### Distance to the site's neighbours, substitution energy and change in volume per atom of antimony-doped crystals

The table below lists the distance to the site's neighbours, substitution energy and change in volume per atom of 11 antimony-doped crystals, all calculated with PET-OMAD-S in UPET.

```
crystal,crystal structure,defect,mean distance to neighbours (Å),substitution energy (eV),change in volume (%)
Mo5Si3,I4/mcm,"Sb-doped, cell of 48 atoms",2.653,3.11,1.4
CdS,zinc blende,"Sb-doped, cell of 32 atoms",2.675,2.14,1.9
Ni4Si3Ge,R3,"Sb-doped, cell of 32 atoms",2.602,1.54,2.8
Si2GeC,P3m1,"Sb-doped, cell of 36 atoms",2.465,1.44,1.9
Hf2Ge,I4/mcm,"Sb-doped, cell of 24 atoms",2.852,0.85,1.8
Si7Ge,Pmm2,"Sb-doped, cell of 32 atoms",2.568,0.84,1.4
Si5Ge7,C2,"Sb-doped, cell of 36 atoms",2.618,0.73,1.5
AlGa2As3,C222,"Sb-doped, cell of 24 atoms",2.593,0.67,2.0
Si3Sn,P-6m2,"Sb-doped, cell of 32 atoms",2.620,0.56,1.9
Si4GeSn3,P-43m,"Sb-doped, cell of 32 atoms",2.635,0.53,1.7
IrSn2,fluorite,"Sb-doped, cell of 24 atoms",2.724,0.17,0.2
```

The substitution energy does not follow the change in volume per atom in any obvious direction for this set. The substitution energy spans from 0.17 eV for Sb-doped IrSn2 to 3.11 eV for Sb-doped Mo5Si3. If we split the table, the 3 crystals that contain tin come to a mean substitution energy of 0.42 eV, compared with 1.42 eV for the others. Each defect is neutral, and its energy is computed for atoms exchanged with the pure elements.